Computed electron affinity, ionisation energy and minimum direct gap of films that contain germanium

The table lists electron affinity, ionisation energy and minimum direct gap for 18 films that contain germanium, calculated at the LDA level with VASP. Structures were relaxed beforehand with PBE.

| crystal | crystal structure | film | electron affinity (eV) | ionisation energy (eV) | minimum direct gap (eV) |
|---|---|---|---|---|---|
| SiGe3(10-10) | P6_3mc | 13.9 Å, H-capped | 3.9 | 4.472 | 0.526 |
| Ge2Sn(11-20) | P-3m1 | 8.6 Å, H-capped | 4.1 | 4.618 | 0.511 |
| Si5Ge(100) | Imm2 | 7.8 Å, H-capped | 3.7 | 4.827 | 1.103 |
| SiGe2Pb(100) | Pmn2_1 | 8.4 Å | 4.7 | 4.853 | 0.294 |
| Ge4SnTe4S(010) | Cm | 8.4 Å | 4.3 | 5.055 | 0.829 |
| Ge5Te4S(010) | Cm | 8.3 Å | 4.3 | 5.060 | 0.860 |
| GeSn3(11-20) | P3m1 | 6.8 Å, H-capped | 4.0 | 5.120 | 1.162 |
| Ge2TeS(010) | Cm | 8.1 Å | 4.3 | 5.167 | 1.083 |
| Si2GeSn(11-20) | P3m1 | 6.2 Å, H-capped | 3.3 | 5.207 | 2.204 |
| Cu2GeS3(010) | Cc | 17.0 Å | 5.0 | 5.298 | 0.293 |
| GeSe2(110) | I-42d | 10.7 Å | 5.0 | 6.299 | 1.337 |
| Ge2N2O(010) | Cmc2_1 | 11.7 Å | 5.2 | 6.928 | 1.680 |
| MgGeO3(001) | C2/m | 11.8 Å | 4.9 | 7.331 | 2.465 |
| LiGeBO4(100) | I-4 | 9.1 Å | 4.3 | 7.499 | 3.269 |
| GeSnO4(010) | Cmmm | 13.3 Å | 7.0 | 7.773 | 0.830 |
| ZrGeO4(001) | I4_1/a | 10.7 Å | 4.3 | 7.839 | 3.573 |
| GeO2(110) | rutile | 12.7 Å | 7.0 | 8.220 | 1.264 |
| SiGeO4(110) | C222_1 | 10.2 Å | 5.0 | 8.674 | 3.782 |

Crystals with a larger minimum direct gap mostly have a higher ionisation energy as well. Counter to this, the ionisation energy of Si5Ge(100) (4.827 eV) is lower than that of Cu2GeS3(010) (5.298 eV), although Si5Ge(100) has the larger minimum direct gap (1.103 eV against 0.293 eV). The minimum direct gap barely separates Ge4SnTe4S(010) (0.829 eV) from GeSnO4(010) (0.830 eV), whereas the ionisation energy does: 5.055 eV against 7.773 eV. A mean minimum direct gap of 2.409 eV holds for the 7 crystals that contain oxygen, compared with 0.927 eV for the others. The minimum direct gap ranges from 0.293 eV for Cu2GeS3(010) to 3.782 eV for SiGeO4(110).